### A comparison of crystals that contain zirconium by elastic constant C12, Debye temperature and mean nearest-neighbour distance

My calculations with PET-OMat-S in UPET 0.3.1 gave the elastic constant C12, Debye temperature and mean nearest-neighbour distance of the 7 crystals that contain zirconium shown in the table.

```json
[
  {"crystal": "ZrCuPb2 (P4/nmm)", "C12 (GPa)": 55.6, "elastic Debye temperature (K)": 134.1, "mean nearest-neighbour distance (Å)": 2.9115},
  {"crystal": "Zr2TaSiC2 (P3m1)", "C12 (GPa)": 104.7, "elastic Debye temperature (K)": 509.6, "mean nearest-neighbour distance (Å)": 2.3503},
  {"crystal": "Zr3TaC4 (R-3m)", "C12 (GPa)": 119.3, "elastic Debye temperature (K)": 645.4, "mean nearest-neighbour distance (Å)": 2.3058},
  {"crystal": "ZrHf2TiN4 (I4/mmm)", "C12 (GPa)": 126.7, "elastic Debye temperature (K)": 541.8, "mean nearest-neighbour distance (Å)": 2.2259},
  {"crystal": "Zr2TiTaN4 (P4/mmm)", "C12 (GPa)": 135.2, "elastic Debye temperature (K)": 572.4, "mean nearest-neighbour distance (Å)": 2.2378},
  {"crystal": "Zr2VN3 (P-3m1)", "C12 (GPa)": 144.8, "elastic Debye temperature (K)": 634.3, "mean nearest-neighbour distance (Å)": 2.2080},
  {"crystal": "ZrTaC2 (P4/mmm)", "C12 (GPa)": 180.0, "elastic Debye temperature (K)": 614.2, "mean nearest-neighbour distance (Å)": 2.2849}
]
```

Of all the crystals in the table, ZrCuPb2 has the largest mean nearest-neighbour distance (2.9115 Å) and Zr2VN3 the smallest (2.2080 Å). Crystals with a larger mean nearest-neighbour distance mostly have a lower elastic constant C12, though this is a tendency and not a strict rule.

An example that breaks the pattern is ZrTaC2 compared with ZrHf2TiN4. Its mean nearest-neighbour distance (2.2849 Å) is larger than that of ZrHf2TiN4 (2.2259 Å), and still its elastic constant C12 (180.0 GPa) is higher than the 126.7 GPa of ZrHf2TiN4. Zr3TaC4 and ZrTaC2 have nearly the same mean nearest-neighbour distance (2.3058 Å and 2.2849 Å), but their elastic constants C12 are clearly different, at 119.3 GPa and 180.0 GPa.